## Films with (10-10) faces: density of states near the Fermi level and work function

Below you will find 10 films with (10-10) faces with their density of states near the Fermi level and work function, all of them computed with PBE in CP2K. The relaxation of the structures was done separately, with PBEsol, before these calculations.

```
crystal,crystal structure,film,DOS within 0.2 eV of the Fermi level (states/eV per atom),work function (eV)
Ti2NbAl3(10-10),P-3m1,3.9 Å,1.0,4.1
Ta2C(10-10),CdI2 type,5.4 Å,1.0,3.7
Hf2CN(10-10),P-3m1,8.2 Å,0.6,3.3
HfNbC2(10-10),R-3m,4.6 Å,0.6,4.2
PtPb(10-10),NiAs type,14.9 Å,0.6,4.0
ZrTaC2(10-10),R-3m,5.6 Å,0.5,4.1
HfTa2C3(10-10),P-3m1,5.5 Å,0.5,4.7
TaMoN2(10-10),P-3m1,7.4 Å,0.4,4.4
LiTiS2(10-10),P-3m1,8.8 Å,0.4,4.8
Al9Ni2Cu7(10-10),–,"7 Å, Ni at the surface",0.4,4.4
```

Looking down the columns, the crystals with the higher density of states near the Fermi level usually have the smaller work function. This does not hold for Ti2NbAl3(10-10) and Hf2CN(10-10). Although Ti2NbAl3(10-10) has a higher density of states near the Fermi level, 1.0 states/eV per atom against 0.6 states/eV per atom, its work function of 4.1 eV is larger than the 3.3 eV of Hf2CN(10-10). The work function ranges from 3.3 eV for Hf2CN(10-10) to 4.8 eV for LiTiS2(10-10).